## Computed mean nearest-neighbour distance and density across crystals that contain rhodium

The calculations used PBEsol in Quantum ESPRESSO and cover 10 crystals that contain rhodium. For each, the table gives the mean nearest-neighbour distance and density.

```
crystal      structure  mean nearest-neighbour distance (Å)  density (g/cm³)
InRh         CsCl type                                2.759             11.2
Cd4PtRh         I4/mmm                                2.723             10.0
CuRh              R-3m                                2.589             11.0
GaRh             P2_13                                2.506             10.4
Al10Ni3Rh2      P4/mmm                                2.474              4.6
PtRh5B6            R32                                2.082             10.6
Rh3O4            Fd-3m                                2.043              7.7
Rh2O3             R-3c                                2.025              8.1
Li7Mn4RhO12         C2                                1.955              4.5
Li2ScRhO4        P-3m1                                1.843              3.9
```

Crystals with a larger mean nearest-neighbour distance tend to have a higher density as well. The tendency does not hold for Cd4PtRh and PtRh5B6. Although Cd4PtRh has a larger mean nearest-neighbour distance, 2.723 Å compared with 2.082 Å, its density of 10.0 g/cm³ is lower than the 10.6 g/cm³ of PtRh5B6. The comparison of Al10Ni3Rh2 with Rh2O3 also departs from the tendency. The mean nearest-neighbour distance is 2.474 Å for Al10Ni3Rh2 and 2.025 Å for Rh2O3, so it is larger for Al10Ni3Rh2. The density of Al10Ni3Rh2, 4.6 g/cm³, is nonetheless lower than the 8.1 g/cm³ obtained for Rh2O3.